## Results for elemental crystals: Poisson's ratio, elastic constant C12 and transverse speed of sound

Below are calculated values of the Poisson's ratio, elastic constant C12 and transverse speed of sound for 19 elemental crystals. The method is CHGNet 0.3.0, and the program is the chgnet package.

| crystal | Poisson's ratio | C12 (GPa) | transverse speed of sound (km/s) |
|---|---|---|---|
| Ac (fcc) | 0.4177 | 23.53 | 0.72 |
| Sc (fcc) | 0.3873 | 41.37 | 1.93 |
| Al (hcp) | 0.4013 | 50.70 | 2.09 |
| Se (Pm-3m) | 0.4371 | 68.05 | 1.41 |
| Zr (P6/mmm) | 0.4499 | 88.90 | 1.24 |
| Au (fcc) | 0.4649 | 103.41 | 0.65 |
| Fe (bcc) | 0.3913 | 108.34 | 1.79 |
| Hf (fcc) | 0.4553 | 110.21 | 0.88 |
| Nb (bcc) | 0.4641 | 115.93 | 1.08 |
| V (bcc) | 0.3671 | 126.00 | 2.73 |
| Pd (fcc) | 0.4106 | 150.34 | 1.64 |
| Cu (fcc) | 0.4142 | 161.92 | 1.87 |
| Ta (bcc) | 0.4340 | 179.57 | 1.28 |
| Pt (fcc) | 0.4443 | 226.63 | 1.15 |
| W (bcc) | 0.4050 | 235.92 | 1.68 |
| Mo (bcc) | 0.4218 | 254.36 | 2.19 |
| Ru (hcp) | 0.4271 | 261.38 | 1.94 |
| Ru (fcc) | 0.4265 | 273.91 | 1.91 |
| Ir (fcc) | 0.3985 | 309.58 | 1.87 |

Of all crystals in the table, V has the highest transverse speed of sound, at 2.73 km/s. The lowest transverse speed of sound belongs to Au, at 0.65 km/s. The table shows an inverse link. A higher Poisson's ratio mostly comes with a lower transverse speed of sound. The tendency fails for Mo and Fe. Of the two, Mo has the higher Poisson's ratio, with 0.4218 against 0.3913. But the transverse speed of sound of Mo is higher: 2.19 km/s against 1.79 km/s. The Poisson's ratio is almost equal for Ac (0.4177) and Cu (0.4142). The transverse speed of sound, however, is 0.72 km/s for Ac and 1.87 km/s for Cu.